**Crystals of space group P3m1: elastic constant C33 and lattice parameter a**

We list 10 crystals of space group P3m1 in the table below. Each row shows the elastic constant C33 and lattice parameter a of one crystal. These values were computed with SevenNet-l3i5+D3(BJ) in SevenNet.

```
crystal,C33 (GPa),a (Å)
AlIn2As3,102.1,4.2215
AlIn2P3,129.3,4.0459
Zn3In2Te6,69.9,4.3082
GaAlAs2,131.7,4.0096
MgHgS2,83.9,4.0988
Ga3InTe4,34.5,4.1380
AlIn2N3,279.1,3.3899
AlIn2Sb3,67.1,4.5311
Al4BiAs3,111.4,4.0768
CuAgI2,63.6,4.3264
```

The highest elastic constant C33 belongs to AlIn2N3. The lowest elastic constant C33 belongs to Ga3InTe4. Where the elastic constant C33 is higher, the lattice parameter a is usually smaller.

Compare Zn3In2Te6 with Ga3InTe4. The elastic constant C33 is higher for Zn3In2Te6 (69.9 GPa against 34.5 GPa). The lattice parameter a is larger for Zn3In2Te6 (4.3082 Å against 4.1380 Å). This runs against the tendency. The 6 crystals that contain aluminium have a mean elastic constant C33 of 136.8 GPa. The remaining crystals have a mean of 63.0 GPa.